# Calculated layer spacing and band gap of sheets that contain platinum

This table gathers calculated values of the layer spacing and band gap for 6 sheets that contain platinum. All of them come from rev-vdW-DF2 calculations run in CP2K 2026.2.

```
crystal                              form  layer spacing (Å)  band gap (eV)
PtTe                             4 layers             6.8595            0.0
ZrPtP2F2                         2 layers             6.6621            0.0
PtSnSe3S                         2 layers             5.8264            0.6
PtSnSe2S2                        2 layers             5.5055            0.8
HfPtS4                           2 layers             5.7081            0.9
PtS2       turned 180°, S over a deeper S             5.3123            1.1
```

Of the crystals in the table, PtTe has the largest layer spacing, at 6.8595 Å, and PtS2 the smallest layer spacing, at 5.3123 Å. Across the table, crystals with a larger band gap mostly have a smaller layer spacing, although the link is not strict. Not every pair fits the tendency. The band gap of HfPtS4 (0.9 eV) is larger than that of PtSnSe2S2 (0.8 eV), but the layer spacing of HfPtS4, 5.7081 Å, is larger than the 5.5055 Å found for PtSnSe2S2.